### Defect formation energy and maximum shift of a host atom for a set of zinc interstitials

For 14 zinc interstitials, the defect formation energy and maximum shift of a host atom given here were calculated with PET-OMat-S, using UPET.

```
crystal      crystal structure                                                                      defect  defect formation energy (eV)  max. shift of a host atom (Å)
ZnSe               zinc blende                                           Zn interstitial, cell of 33 atoms                          4.04                           0.10
MgZnCd2S2O2               Amm2                                           Zn interstitial, cell of 33 atoms                          1.82                           1.64
ZnCdSe2                   P3m1                                           Zn interstitial, cell of 33 atoms                          1.71                           0.15
ZnCd3S4                  P-42m  Zn interstitial, −0.5% biaxial strain in the (001) plane, cell of 33 atoms                          2.13                           0.14
ZnCdCu2F8                 Cccm                                           Zn interstitial, cell of 25 atoms                          0.12                           0.82
MgZn2CdO4                   Cm                                           Zn interstitial, cell of 33 atoms                          2.65                           1.13
CdZnS2                    P3m1                                           Zn interstitial, cell of 37 atoms                          2.07                           0.81
ZnS                     P6_3mc                                           Zn interstitial, cell of 37 atoms                          4.50                           0.14
ZnSnAs2                   P3m1                                           Zn interstitial, cell of 37 atoms                          0.72                           0.11
MgZnCd2O4                 P3m1                                           Zn interstitial, cell of 33 atoms                          0.96                           1.40
Zn2Cd4Se3S3               P3m1                                           Zn interstitial, cell of 37 atoms                          1.74                           0.11
ZnO                   wurtzite                                           Zn interstitial, cell of 37 atoms                          3.68                           0.23
In2CdO4                 spinel                                           Zn interstitial, cell of 29 atoms                          2.37                           1.53
Zn2SeS                   P-4m2                                           Zn interstitial, cell of 33 atoms                          2.98                           0.11
```

Among these crystals, the Zn interstitial in MgZnCd2S2O2 has the largest maximum shift of a host atom, at 1.64 Å, and the Zn interstitial in ZnSe the smallest, at 0.10 Å. For the crystals listed, the maximum shift of a host atom and the defect formation energy appear to be unrelated in any clear way. For the 3 crystals in the table that contain magnesium, the mean maximum shift of a host atom comes to 1.39 Å. The remaining crystals have a mean of 0.39 Å. The defects are neutral, and their energies are given for atoms exchanged with the pure elements.